Table of band gaps: crystals of space group R-3m that contain oxygen

For 17 crystals of space group R-3m that contain oxygen we calculated the band gaps with PBEsol in FLEUR. The values are set out in the following table. The mean atomic mass column comes from the formula alone and involves no calculation.

```
crystal     mean atomic mass (u)  band gap (eV)
LiGaO2                      27.2            4.0
LiLaO2                      44.5            4.0
RbYO2                       51.6            3.6
RbLaO2                      64.1            3.3
RbScO2                      40.6            3.3
NaGaO2                      31.2            3.2
Mg2Ga3InO8                  35.8            2.7
AlCuO2                      30.6            1.9
ZrGeO4                      38.0            1.7
YZnPO                       50.3            1.2
Ag2Ge2O3                    58.4            0.6
MgMnO2                      27.8            0.4
TiOF                        27.6            0.0
MgCrO2                      27.1            0.0
TiCuO2                      35.9            0.0
ScNbO2                      42.5            0.0
Ni2SeO                      53.1            0.0
```

The band gap shows no clear dependence on the mean atomic mass in these results. For the 3 entries that contain rubidium, the mean band gap is 3.4 eV. The remaining entries have a mean of 1.4 eV. Going down the group, with only one element changing, the band gap does not move steadily in one direction: RbScO2 3.3 eV, RbYO2 3.6 eV, RbLaO2 3.3 eV.

Band gaps calculated with PBEsol are usually smaller than measured ones.